## Films with (100) faces: work function and density of states near the Fermi level

Calculated values of the work function and density of states near the Fermi level follow for 12 films with (100) faces. The method is r2SCAN+rVV10, and the program is VASP 6.6.1. The crystal structures had been relaxed with PBEsol beforehand.

| crystal | crystal structure | film | work function (eV) | DOS within 0.2 eV of the Fermi level (states/eV per atom) |
|---|---|---|---|---|
| Sr2GaSnP2(100) | – | 9 Å, Ga at the surface | 3.14 | 0.24 |
| CdGeTe2(100) | – | 12 Å, Cd at the surface | 4.63 | 0.25 |
| LaAl3Cu(100) | – | 8 Å, Cu at the surface | 4.03 | 0.56 |
| Pt4Si2GePb(100) | – | 10 Å, Pb at the surface | 3.94 | 0.26 |
| SrSnP(100) | – | 9 Å, Sn at the surface | 3.46 | 0.31 |
| IrRe3(100) | I4/mmm | 7.7 Å | 4.97 | 0.94 |
| TiRuMo2N2(100) | Imm2 | 6.3 Å | 4.08 | 0.60 |
| Hf3C2N(100) | C2/m | 13.7 Å | 2.90 | 0.21 |
| Cu3Sn(100) | Pmmn | 4.3 Å | 4.65 | 0.49 |
| LaCu2Si2(100) | I4/mmm | 8.2 Å | 3.96 | 0.42 |
| Ni2CuSn(100) | Ama2 | 8.5 Å | 4.81 | 0.63 |
| TiPdSi2(100) | Pmn2_1 | 7.8 Å | 4.53 | 0.41 |

Crystals with a larger work function mostly have a higher density of states near the Fermi level as well. An exception: CdGeTe2(100), with a larger work function than LaCu2Si2(100) (4.63 eV against 3.96 eV), has a density of states near the Fermi level of 0.25 states/eV per atom, which is lower than the 0.42 states/eV per atom of LaCu2Si2(100).